## Table of maximum atomic spin moment and density of states near the Fermi level for crystals of four elements

For 10 crystals of four elements we calculated the maximum atomic spin moment and density of states near the Fermi level with AM05 in VASP, and the results are gathered in the table below. The crystal structures used here had been relaxed beforehand with PBEsol. The mean atomic mass is included for reference and is fixed by the formula, not by any calculation.

| crystal | structure | max. spin moment of an atom (μB) | mean atomic mass (u) | DOS within 0.2 eV of the Fermi level (states/eV per atom) |
|---|---|---|---|---|
| CaMnFeP2 | I-4m2 | 0.3 | 42.6 | 0.858 |
| HfNbCrN3 | P3m1 | 2.2 | 60.9 | 0.366 |
| Ba2SrRuO6 | R-3 | 1.2 | 55.9 | 0.569 |
| NbCrSiC | R3m | 0.3 | 46.2 | 0.931 |
| MnFeCo3Pd3 | P2/m | 3.4 | 75.9 | 0.975 |
| ZrTi3CrN5 | I4mm | 2.4 | 35.7 | 0.373 |
| Ti2VMn4W | R-3m | 0.0 | 68.8 | 0.645 |
| CoPdSiGe | P4mm | 0.1 | 66.5 | 0.542 |
| FeCoNiPd | P2/m | 2.8 | 70.0 | 0.947 |
| La2HfCoO6 | P4/mmm | 0.4 | 61.1 | 0.176 |

In this table the maximum atomic spin moment and the density of states near the Fermi level show no clear relation to each other. Averaged over the 3 crystals that contain iron, the maximum atomic spin moment is 2.2 μB, compared with 0.9 μB for the rest.